The table lists the bulk modulus and transverse speed of sound of 10 crystals that contain oxygen, calculated with PET-OMat-S in UPET. The calculations say nothing about whether each crystal can actually be made. Several of them are hypothetical.

```
crystal    structure  bulk modulus (GPa)  transverse speed of sound (km/s)
LiNbMoO6          R3               60.56                               2.5
BeMoO4         F-43m               78.16                               3.5
CaZnCd2O4       P3m1               90.68                               2.0
Li2GaInO4       C2/m              101.26                               2.9
Ba2TaSbO6     P4/mmm              118.83                               2.9
Cu2SO           R-3m              131.73                               2.6
CoO        rock salt              162.79                               3.3
Hf2NbFeO8       Cmm2              195.32                               3.5
TiTa2NbO8       Cmmm              206.45                               3.5
VO2           P2_1/c              214.48                               4.5
```

Crystals with a higher bulk modulus tend to have a higher transverse speed of sound. Compared with BeMoO4, Cu2SO goes against the tendency. Its bulk modulus is higher (131.73 GPa against 78.16 GPa), but its transverse speed of sound is lower (2.6 km/s against 3.5 km/s). Of all entries, VO2 has the highest bulk modulus (214.48 GPa) and LiNbMoO6 the lowest bulk modulus (60.56 GPa).